The table lists the mean nearest-neighbour distance, density of states near the Fermi level and formation energy of 12 crystals that contain platinum, all calculated with AM05 in SIESTA.

```
crystal	mean nearest-neighbour distance (Å)	DOS within 0.2 eV of the Fermi level (states/eV per atom)	formation energy (eV/atom)
Al2Cu2Pt (R3m)	2.571	0.4	-0.238
BaGa3Pt (I4mm)	2.714	0.5	-0.666
Ni2Pt2Si3Ge (Pm)	2.329	0.3	-0.582
TiNb2Cu6Pt (P4mm)	2.558	0.8	-0.063
HfPtSi2 (Pmn2_1)	2.574	0.3	-0.730
TiPtSi2 (Pmn2_1)	2.512	0.4	-0.658
Al3Pt2 (P-3m1)	2.523	0.2	-0.970
Pd2Pt (P-3m1)	2.728	1.9	-0.018
PdPtSi2 (Pmn2_1)	2.433	0.2	-0.661
NiPtSi2 (Pmn2_1)	2.345	0.3	-0.626
PtSi (Pnma)	2.434	0.2	-0.700
FePt (CsCl type)	2.610	1.5	-0.012
```

On the whole, the density of states near the Fermi level is higher where the mean nearest-neighbour distance is larger, although the rule is not strict. Not every pair fits, however. Compared with Ni2Pt2Si3Ge, Al3Pt2 has the larger mean nearest-neighbour distance, 2.523 Å against 2.329 Å, and still its density of states near the Fermi level of 0.2 states/eV per atom is lower than the 0.3 states/eV per atom of Ni2Pt2Si3Ge. HfPtSi2 and TiPtSi2 also go against the tendency. With 2.574 Å for HfPtSi2 and 2.512 Å for TiPtSi2, HfPtSi2 has the larger mean nearest-neighbour distance, and yet its density of states near the Fermi level of 0.3 states/eV per atom is lower than that of TiPtSi2 at 0.4 states/eV per atom. Of the crystals in the table, Pd2Pt has the largest mean nearest-neighbour distance, at 2.728 Å, while Ni2Pt2Si3Ge has the smallest, at 2.329 Å. BaGa3Pt and Pd2Pt have nearly the same mean nearest-neighbour distance, 2.714 Å and 2.728 Å, but clearly different densities of states near the Fermi level, 0.5 states/eV per atom and 1.9 states/eV per atom.